### Films with (001) faces that contain carbon, with calculated mean nearest-neighbour distance and surface energy

This page collects calculated values of mean nearest-neighbour distance and surface energy for 10 films with (001) faces that contain carbon. All calculations were carried out in UPET 0.3.1 with PET-OMAD-S.

| crystal | crystal structure | film | mean nearest-neighbour distance (Å) | surface energy (J/m²) |
|---|---|---|---|---|
| ScC(001) | rock salt | 13.9 Å | 2.30 | 1.4 |
| TiC(001) | rock salt | 12.9 Å | 2.11 | 2.0 |
| TaC(001) | rock salt | 6.7 Å | 2.16 | 1.7 |
| Mo2C(001) | Pbcn | 10.4 Å | 2.07 | 3.4 |
| ZrC(001) | rock salt | 11.8 Å | 2.28 | 1.8 |
| Li2CO3(001) | C2/c | 5.6 Å | 1.48 | 0.2 |
| LaC2(001) | I4/mmm | 6.5 Å | 1.70 | 0.7 |
| Nb3CN2(001) | Immm | 9.5 Å | 2.13 | 1.8 |
| W2C(001) | Pbcn | 5.2 Å | 2.05 | 3.4 |
| WC(001) | Cmcm | 5.9 Å | 2.01 | 3.3 |

Within this table, knowing the mean nearest-neighbour distance of a crystal gives little indication of its surface energy. The mean nearest-neighbour distance is largest for ScC(001) and smallest for Li2CO3(001), with values of 2.30 Å and 1.48 Å respectively.